Crystals that contain niobium: calculated density of states at the Fermi level and mean nearest-neighbour distance

The following table summarizes the density of states at the Fermi level and mean nearest-neighbour distance of 7 crystals that contain niobium, as calculated with CP2K at the PBEsol level.

```
crystal    structure  DOS at the Fermi level (states/eV per atom)  mean nearest-neighbour distance (Å)
NbPSe4          Cmmm                                          0.4                               2.5372
HfNbNi2       P4/mmm                                          1.0                               2.6674
YNb             R-3m                                          1.2                               3.1661
NbBiSe4         Cmmm                                          0.3                               2.6163
YNb          WC type                                          1.2                               3.1609
NbSiC2           R3m                                          0.5                               1.9601
Ba2ZrNbO6     P4/mmm                                          0.2                               2.2341
```

Crystals with a higher density of states at the Fermi level tend to have a larger mean nearest-neighbour distance as well. A deviation is observed for NbSiC2 compared with NbBiSe4. Its density of states at the Fermi level is higher (0.5 states/eV per atom against 0.3 states/eV per atom), but its mean nearest-neighbour distance (1.9601 Å) is smaller than that of NbBiSe4 (2.6163 Å).